The minimum optical phonon frequency, lattice parameter a and maximum zone-centre phonon frequency without LO shift given here for 7 crystals with the half-Heusler structure are computed values. They come from HSE06 calculations carried out with the unnamed code. Unlike the other columns, the mean atomic mass is not computed. It is fixed by the composition.

| crystal | mean atomic mass (u) | min. optical phonon at Γ (cm⁻¹) | a (Å) | max. phonon at Γ, no LO shift (cm⁻¹) |
|---|---|---|---|---|
| CoPtSi | 94.03 | 251.02 | 5.44 | 388.4 |
| PtRhSi | 108.69 | 221.68 | 5.60 | 356.2 |
| PdPtSi | 109.86 | 179.84 | 5.67 | 320.2 |
| PtSiGe | 98.60 | 63.13 | 5.88 | 249.1 |
| InNiSn | 97.41 | 140.64 | 6.16 | 179.1 |
| InCuSn | 99.03 | 112.83 | 6.39 | 142.1 |
| InAuSn | 143.50 | 110.62 | 6.65 | 112.6 |

The minimum optical phonon frequency of CoPtSi is the highest in this set, at 251.02 cm⁻¹. At the other end, PtSiGe has a minimum optical phonon frequency of 63.13 cm⁻¹. Sorting by maximum zone-centre phonon frequency without LO shift roughly sorts the crystals by minimum optical phonon frequency as well. Where the maximum zone-centre phonon frequency without LO shift is higher, the minimum optical phonon frequency is usually higher.

The trend does not hold for PtSiGe and InCuSn. PtSiGe has a higher maximum zone-centre phonon frequency without LO shift than InCuSn (249.1 cm⁻¹ and 142.1 cm⁻¹). Its minimum optical phonon frequency of 63.13 cm⁻¹ is still lower than the 112.83 cm⁻¹ of InCuSn. 3 crystals in the table contain indium. Their mean minimum optical phonon frequency is 121.36 cm⁻¹. The remaining crystals average 178.92 cm⁻¹.